The table lists densities of states near the Fermi level for 12 crystals that contain tantalum, calculated at the r2SCAN level with GPAW 26.7.0. Mean atomic masses derive from the chemical formulas, not from the calculations.

| crystal | structure | DOS within 0.2 eV of the Fermi level (states/eV per atom) | mean atomic mass (u) |
|---|---|---|---|
| TaVW2 | Pmmm | 0.906 | 149.89 |
| TaVN2 | Imm2 | 0.066 | 64.98 |
| Hf2TaC | Imm2 | 0.777 | 137.49 |
| Ti2Ta2NbC5 | Imm2 | 0.313 | 61.06 |
| ZrTa3Si3Ge | Pm | 0.490 | 98.87 |
| Ta2NbN3 | P-62m | 0.108 | 82.80 |
| TiTaAl5W | P4/mmm | 0.481 | 68.45 |
| TaNb2B2 | P4/mbm | 0.252 | 77.68 |
| TiTaNbRu3 | Amm2 | 0.722 | 104.16 |
| Ta2WB6 | R-3m | 0.344 | 67.84 |
| TaVN2 | Amm2 | 0.076 | 64.98 |
| TaWSi4 | Cmmm | 0.225 | 79.52 |

Where the density of states near the Fermi level is higher, the mean atomic mass is usually higher too. Compared with Ta2NbN3, Ta2WB6 has a higher density of states near the Fermi level, 0.344 states/eV per atom against 0.108 states/eV per atom, but a lower mean atomic mass, 67.84 u against 82.80 u. Likewise, the higher density of states near the Fermi level of Ti2Ta2NbC5 relative to TaWSi4 (0.313 states/eV per atom vs. 0.225 states/eV per atom) coincides with a lower mean atomic mass (61.06 u vs. 79.52 u). A mean density of states near the Fermi level of 0.083 states/eV per atom holds for the 3 crystals that contain nitrogen, compared with 0.501 states/eV per atom for the others.